The following table contains calculated band gaps for 7 crystals that contain aluminium. The calculations were done with HSE06@PBE in GPAW. The crystal structures had been relaxed with PBE+D3(BJ) before these calculations. Note on the mean atomic mass: it follows from the formula and does not depend on the calculations.

```
crystal             band gap (eV)  mean atomic mass (u)
Al4Te2SeS (P31m)             1.48                    59
Al8Te3Se3S2 (P3m1)           1.31                    56
AlInS3 (Cm)                  1.93                    48
Al2SbAsO8 (P222)             4.24                    32
AlGa2B3N6 (Amm2)             3.51                    24
AlBN2 (P3m1)                 3.05                    16
AlHO2 (Pmn2_1)               7.82                    15
```

As a rule, though with some exceptions, I find a lower mean atomic mass for crystals whose band gap is larger. The tendency does not hold for Al2SbAsO8 and AlBN2. The band gap of Al2SbAsO8 is larger (4.24 eV, against 3.05 eV for AlBN2). Its mean atomic mass is higher (32 u, against 16 u). In this set, the band gap is largest for AlHO2 and smallest for Al8Te3Se3S2. Separating the 3 crystals that contain sulfur from the rest gives mean band gaps of 1.57 eV and 4.66 eV, respectively.